### Densities of states near the Fermi level of crystals of three elements

The table lists densities of states near the Fermi level for 6 crystals of three elements, calculated with LDA in GPAW 26.7.0. All structures had been relaxed with r2SCAN before these calculations. Mean atomic mass is taken from the formula alone.

```
crystal	structure	mean atomic mass (u)	DOS within 0.2 eV of the Fermi level (states/eV per atom)
HfTa3Si2	Fmm2	129.58	0.58
PdIrGe	P4/nmm	123.76	0.67
Zr3HfC4	Pm-3m	62.53	0.14
CaCu2Sn2	P4/nmm	80.92	0.41
In4NiAu	P4/mmm	119.16	0.38
Ni2RuSi6	P-3m1	43.00	0.24
```

A higher mean atomic mass generally goes with a higher density of states near the Fermi level here, though not in every case. HfTa3Si2 and PdIrGe go against this: HfTa3Si2 has the higher mean atomic mass (129.58 u against 123.76 u) but the lower density of states near the Fermi level (0.58 states/eV per atom against 0.67 states/eV per atom). Of all entries, PdIrGe has the highest density of states near the Fermi level, 0.67 states/eV per atom, and Zr3HfC4 the lowest density of states near the Fermi level, 0.14 states/eV per atom.